### Films with (010) faces that contain oxygen: calculated electron affinity, band gap and mean nearest-neighbour distance

The electron affinity, band gap and mean nearest-neighbour distance shown here for 6 films with (010) faces that contain oxygen were obtained by calculation, with PBE as the method and CP2K 2026.2 as the program.

| crystal | crystal structure | film | electron affinity (eV) | band gap (eV) | mean nearest-neighbour distance (Å) |
|---|---|---|---|---|---|
| SiGeO4(010) | Cmmm | 12.3 Å | 6.0 | 2.0 | 1.8160 |
| TiO2(010) | Pbcn | 5.6 Å | 4.7 | 2.7 | 1.8408 |
| CaTi2O5(010) | Pmmn | 11.8 Å | 3.9 | 2.8 | 1.8900 |
| Ta2O5(010) | Cmmm | 12.9 Å | 4.6 | 1.0 | 1.9278 |
| YNbO4(010) | P2/c | 10.8 Å | 4.0 | 3.2 | 1.9474 |
| HfO2(010) | Pca2_1 | 15.2 Å | 3.4 | 3.7 | 2.0500 |

There is an inverse tendency here: a larger mean nearest-neighbour distance usually comes with a smaller electron affinity. Ta2O5(010) does not fit this tendency: its mean nearest-neighbour distance is larger than that of CaTi2O5(010) (1.9278 Å against 1.8900 Å), yet its electron affinity is larger (4.6 eV against 3.9 eV). No crystal in the table exceeds HfO2(010) in mean nearest-neighbour distance, which reaches 2.0500 Å there, and none falls below SiGeO4(010), at 1.8160 Å.